**Table of formation energy and effective electron mass for crystals of space group Cmmm that contain oxygen**

The table below lists the formation energy and effective electron mass of 16 crystals of space group Cmmm that contain oxygen. All values were calculated with r2SCAN in the unnamed plane-wave code.

```
crystal       formation energy (eV/atom)  electron mass (mₑ)
Bi4TeSeO4                        −0.9911                0.17
Ge2Sn3O10                        −1.8124                0.22
ZrSn2Pb3O9                       −1.9320                0.33
TaSbO5                           −2.0189                0.38
SnSiO4                           −2.2334                0.30
Ti2Sn3O10                        −2.4266                0.90
ZrTi2Pb3O9                       −2.5648                0.75
Zr2Sn3O10                        −2.5764                0.45
Hf2Sn3O10                        −2.6117                0.36
VAlO4                            −2.7566                0.94
HfSiO4                           −3.1314                0.56
Sr3Zr2SnO9                       −3.1930                0.92
Ba2SrZr2SnO9                     −3.2199                0.92
SrCaTi2O6                        −3.4293                0.61
Ba3HfTi2O9                       −3.4796                0.73
NaLaHf2O6                        −3.4826                0.90
```

In most cases, a larger effective electron mass goes together with a lower formation energy. The trend does not hold for VAlO4 and Ba3HfTi2O9. Although VAlO4 has the larger effective electron mass of the two (0.94 mₑ against 0.73 mₑ), its formation energy is higher than that of Ba3HfTi2O9 (−2.7566 eV/atom against −3.4796 eV/atom). Consider Ti2Sn3O10 0.90 mₑ, Zr2Sn3O10 0.45 mₑ, Hf2Sn3O10 0.36 mₑ. Here one element is exchanged for the one below it in the same group, and each exchange lowers the effective electron mass. Of all entries, VAlO4 shows the largest effective electron mass, at 0.94 mₑ, while Bi4TeSeO4 shows the smallest effective electron mass, at 0.17 mₑ.